The table below lists surface energy and mean nearest-neighbour distance for 11 films with (111) faces, calculated with PET-OMat-S in UPET.

| crystal | crystal structure | film | surface energy (J/m²) | mean nearest-neighbour distance (Å) |
|---|---|---|---|---|
| TiGa3(111) | Cu3Au type | 11.4 Å | 0.535 | 2.72 |
| Th3Na(111) | Cu3Au type | 8.6 Å | 0.757 | 3.46 |
| Al3Co(111) | Cu3Au type | 6.5 Å | 0.888 | 2.59 |
| CeAl3(111) | Cu3Au type | 9.9 Å | 0.959 | 2.92 |
| IrSi2(111) | fluorite | 16.4 Å | 0.967 | 2.46 |
| TiAl3(111) | Cu3Au type | 4.6 Å | 1.195 | 2.74 |
| Ti2Ni(111) | antifluorite | 6.7 Å | 1.256 | 2.49 |
| VPt3(111) | Cu3Au type | 4.5 Å | 1.472 | 2.58 |
| Be2B(111) | antifluorite | 10.6 Å | 1.476 | 1.95 |
| Mn8N(111) | Fm-3m | 12.4 Å | 2.591 | 2.03 |
| Fe(111) | bcc | 6.6 Å | 2.779 | 2.38 |

Th3Na(111) has the largest mean nearest-neighbour distance, 3.46 Å, and Be2B(111) the smallest, 1.95 Å. Mean nearest-neighbour distance and surface energy tend to move in opposite directions: where mean nearest-neighbour distance is larger, surface energy is usually lower. CeAl3(111) and TiGa3(111) run against this tendency. CeAl3(111) has the larger mean nearest-neighbour distance, 2.92 Å against 2.72 Å, yet its surface energy is higher: 0.959 J/m² against 0.535 J/m².